Calculated distance to the site's neighbours and change in volume per atom for a set of point defects in crystals that contain zinc

The table below collects the distance to the site's neighbours and change in volume per atom of 10 point defects in crystals that contain zinc, all of which were calculated at the r2SCAN level with VASP.

| crystal | crystal structure | defect | mean distance to neighbours (Å) | change in volume (%) |
|---|---|---|---|---|
| ZnCu2GeSe4 | I-42m | 25% Pb | 2.874 | 10.889 |
| ZnCd2S3 | P3m1 | Sb-doped, cell of 24 atoms | 2.729 | 2.488 |
| Zn3HgSe2S2 | Pmm2 | Te-doped, cell of 32 atoms | 2.601 | 2.455 |
| ZnCuAgSiTe4 | I-4 | Ge-doped, cell of 32 atoms | 2.637 | 0.611 |
| ZnS | P6_3mc | 4.17% F | 2.232 | −0.655 |
| Y2Zn17 | R-3m | 2.94% Ni | 2.775 | −0.718 |
| ZnCu | CsCl type | 25% Li | 2.523 | −1.045 |
| ZnSiN2 | R-3m | Li-doped, cell of 28 atoms | 2.204 | −1.073 |
| ZnCd5Te5Se | P3m1 | As-doped, cell of 36 atoms | 2.588 | −1.538 |
| MgZn2Se3 | P3m1 | B-doped, cell of 24 atoms | 2.166 | −2.667 |

The data suggest that the distance to the site's neighbours is generally larger in crystals whose change in volume per atom is larger. A counterexample is provided by Te-doped Zn3HgSe2S2, whose change in volume per atom is larger than that of Y2Zn17 with 2.94% Ni (2.455 % against −0.718 %) while its distance to the site's neighbours is smaller (2.601 Å against 2.775 Å). The comparison of ZnS with 4.17% F with As-doped ZnCd5Te5Se also breaks the pattern: with −0.655 % against −1.538 %, ZnS with 4.17% F has the larger change in volume per atom of the two, while its distance to the site's neighbours (2.232 Å) is smaller than that of As-doped ZnCd5Te5Se (2.588 Å). For the 3 crystals that contain copper, the mean change in volume per atom comes to 3.485 %, and for the remaining crystals to −0.244 %. B-doped MgZn2Se3 has the smallest change in volume per atom in the table, −2.667 %, whereas that of ZnCu2GeSe4 with 25% Pb, 10.889 %, is the largest.